Table of tantalum-doped crystals that contain oxygen with computed maximum atomic spin moment and maximum gap near the Fermi level

Here we have 9 tantalum-doped crystals that contain oxygen. Their maximum atomic spin moment and maximum gap near the Fermi level were computed with PBEsol, using GPAW 26.7.0.

<table>
<tr><th>crystal</th><th>crystal structure</th><th>defect</th><th>max. spin moment of an atom (μB)</th><th>max. gap near the Fermi level (eV)</th></tr>
<tr><td>MnMoB2O6</td><td>R-3</td><td>Ta-doped, cell of 40 atoms</td><td>4.28</td><td>0.7</td></tr>
<tr><td>HfO2</td><td>P4_2/nmc</td><td>Ta-doped, +0.5% biaxial strain in the (001) plane, cell of 24 atoms</td><td>0.66</td><td>3.8</td></tr>
<tr><td>ZrHf3O8</td><td>Pmm2</td><td>Ta-doped, cell of 24 atoms</td><td>0.63</td><td>3.9</td></tr>
<tr><td>TiSi2O6</td><td>C222</td><td>Ta-doped, cell of 36 atoms</td><td>0.58</td><td>3.3</td></tr>
<tr><td>Si2GeSnO8</td><td>Immm</td><td>Ta-doped, cell of 48 atoms</td><td>0.57</td><td>2.3</td></tr>
<tr><td>ZrHf2TiO8</td><td>Pm</td><td>Ta-doped, cell of 24 atoms</td><td>0.44</td><td>3.2</td></tr>
<tr><td>HfTiO4</td><td>P2_12_12</td><td>Ta-doped, cell of 24 atoms</td><td>0.23</td><td>2.9</td></tr>
<tr><td>MgTiO3</td><td>R3c</td><td>Ta-doped, cell of 40 atoms</td><td>0.14</td><td>3.5</td></tr>
<tr><td>TiWO5</td><td>Cc</td><td>Ta-doped, cell of 28 atoms</td><td>0.13</td><td>1.9</td></tr>
</table>

Of all entries, Ta-doped MnMoB2O6 has the largest maximum atomic spin moment, at 4.28 μB, and Ta-doped TiWO5 the smallest, at 0.13 μB. Sorting the table by maximum atomic spin moment does not bring the maximum gap near the Fermi level into any clear order. Taking the 5 crystals that contain titanium on their own gives a mean maximum atomic spin moment of 0.30 μB, against 1.54 μB for the others.